Computed ionisation energy, minimum direct gap and electron affinity across films with (100) faces

Below are 7 films with (100) faces. For each, the table gives ionisation energy, minimum direct gap and electron affinity, calculated with rVV10 in VASP 6.6.1. The geometry was not relaxed here. That step used r2SCAN beforehand.

| crystal | crystal structure | film | ionisation energy (eV) | minimum direct gap (eV) | electron affinity (eV) |
|---|---|---|---|---|---|
| SrBrF(100) | P4/nmm | 8.3 Å | 6.0 | 3.998 | 2.020 |
| Si3Sn(100) | Pmn2_1 | 4.0 Å, H-capped | 5.1 | 2.010 | 3.126 |
| Zn3TeSeS(100) | Imm2 | 4.0 Å | 5.3 | 1.737 | 3.520 |
| YSc4N5(100) | C2/m | 18.6 Å | 4.1 | 0.373 | 3.732 |
| AlGa2Sb3(100) | Imm2 | 4.3 Å | 5.0 | 1.289 | 3.968 |
| Ag3PSe4(100) | Pmn2_1 | 3.9 Å | 5.4 | 1.141 | 4.272 |
| Ba2SnPbO6(100) | I4/m | 8.9 Å | 6.0 | 0.584 | 5.551 |

Electron affinity and minimum direct gap tend to move in opposite directions. Where the electron affinity is larger, the minimum direct gap is mostly smaller. One exception is Ag3PSe4(100) compared with YSc4N5(100). The electron affinity of Ag3PSe4(100) is larger (4.272 eV against 3.732 eV). Its minimum direct gap, 1.141 eV, is still larger than the 0.373 eV of YSc4N5(100).